Below are the net spin moment per atom outside the frozen 4f shells and formation energy of 6 crystals that contain tin. They were calculated, not measured. The method was PBE, and the program was VASP 6.6.1.

```
crystal	net moment per atom, without frozen 4f (μB)	formation energy (eV/atom)
Pr4V7Ge4Sn2 (C2/m)	0.07	-0.292
PrNi5Sn (P6_3/mmc)	0.01	-0.319
TmMn6InSn5 (P-6m2)	1.05	-0.093
HoNiSn3Sb (Cmmm)	0.00	-0.345
PrIn3NiSn (Cmcm)	0.00	-0.373
Sm3Co8Sn4 (P6_3mc)	0.50	-0.292
```

Where the net spin moment per atom outside the frozen 4f shells is larger, the formation energy is mostly higher too. The 3 crystals that contain nickel have a mean formation energy of -0.346 eV/atom. The others have a mean of -0.226 eV/atom.